### Comparing lattice parameter a and formation energy across crystals with the rock-salt structure

For this part of the report we calculated the lattice parameter a and formation energy of 14 crystals with the rock-salt structure using PET-OMAD-S in UPET, and the results are collected in the table. Only the mean atomic mass is not a calculated result here. It follows from the formula alone.

| crystal | mean atomic mass (u) | a (Å) | formation energy (eV/atom) |
|---|---|---|---|
| LaBi | 173.9 | 6.592 | -0.85 |
| SbTe | 124.7 | 6.221 | -0.01 |
| YTe | 108.3 | 6.069 | -1.40 |
| HgTe | 164.1 | 5.999 | -0.07 |
| PbS | 119.6 | 5.905 | -0.55 |
| GaSb | 95.7 | 5.698 | 0.03 |
| InSi | 71.5 | 5.559 | 0.38 |
| ScSe | 62.0 | 5.396 | -1.70 |
| AlAs | 51.0 | 5.242 | -0.23 |
| PtSi | 111.6 | 4.988 | -0.36 |
| ScC | 28.5 | 4.632 | -0.22 |
| ScN | 29.5 | 4.466 | -2.11 |
| MoN | 55.0 | 4.294 | -0.23 |
| TiN | 30.9 | 4.203 | -1.97 |

The lattice parameter a ranges from 4.203 Å for TiN up to 6.592 Å for LaBi. Most of the time, the crystals whose mean atomic mass is higher are also the ones whose lattice parameter a is larger.

One case that goes against this is PtSi compared with InSi. With a mean atomic mass of 111.6 u against 71.5 u, PtSi has the higher mean atomic mass, but its lattice parameter a of 4.988 Å is smaller than the 5.559 Å of InSi. The 3 crystals that contain nitrogen have a mean lattice parameter a of 4.321 Å, compared with 5.664 Å for the others.